Calculated values of ionisation energy and band gap follow for 8 films with (010) faces. Method: LDA. Program: SIESTA 5.4.2. Before these calculations, each structure was relaxed using PBEsol.

| crystal | crystal structure | film | ionisation energy (eV) | band gap (eV) |
|---|---|---|---|---|
| SiGeO4(010) | Cmmm | 15.3 Å | 7.984 | 2.183 |
| NbVO5(010) | Cm | 7.4 Å | 7.200 | 1.842 |
| SiGeN2O(010) | Cc | 11.3 Å | 6.803 | 2.434 |
| AlGa2As3(010) | Imm2 | 6.0 Å | 5.334 | 0.216 |
| Cu2SnS3(010) | Cc | 11.4 Å | 5.105 | 0.196 |
| AlBN2(010) | Cm | 8.1 Å | 5.001 | 2.088 |
| Si5Sn(010) | Imm2 | 17.8 Å, H-capped | 4.384 | 0.438 |
| HfO2(010) | P2_1/c | 10.3 Å | 3.787 | 2.198 |

The lowest ionisation energy is that of HfO2(010), 3.787 eV. The highest is that of SiGeO4(010), 7.984 eV. Knowing the ionisation energy of a crystal in this table says little about its band gap. Taking the 4 crystals that contain oxygen, the ionisation energy averages 6.444 eV, against 4.956 eV for the remainder.